**A table of density and mean nearest-neighbour distance for crystals of space group P2/m**

We calculated the density and mean nearest-neighbour distance of 10 crystals of space group P2/m with MACE-MPA-0. The calculations used MACE 0.3.16. The table gives the results.

| crystal | density (g/cm³) | mean nearest-neighbour distance (Å) |
|---|---|---|
| NaLaZrTiO6 | 5.1 | 2.106 |
| Sn4Sb2BrCl | 5.5 | 3.105 |
| ZrTi7N8 | 5.6 | 2.120 |
| SrZrNbPbO6 | 6.8 | 2.191 |
| ScNb3 | 7.1 | 2.845 |
| ScCrMo2 | 7.7 | 2.653 |
| Fe7Co | 7.9 | 2.481 |
| HfTi2NbN4 | 8.4 | 2.158 |
| NbMo | 9.3 | 2.752 |
| RuOsAs4 | 9.5 | 2.451 |

For density, RuOsAs4 stands at the top with 9.5 g/cm³. NaLaZrTiO6 stands at the bottom with 5.1 g/cm³. In this table, mean nearest-neighbour distance and density show no clear relation. ZrTi7N8 and HfTi2NbN4 nearly match in mean nearest-neighbour distance: 2.120 Å against 2.158 Å. In density they do not: 5.6 g/cm³ against 8.4 g/cm³.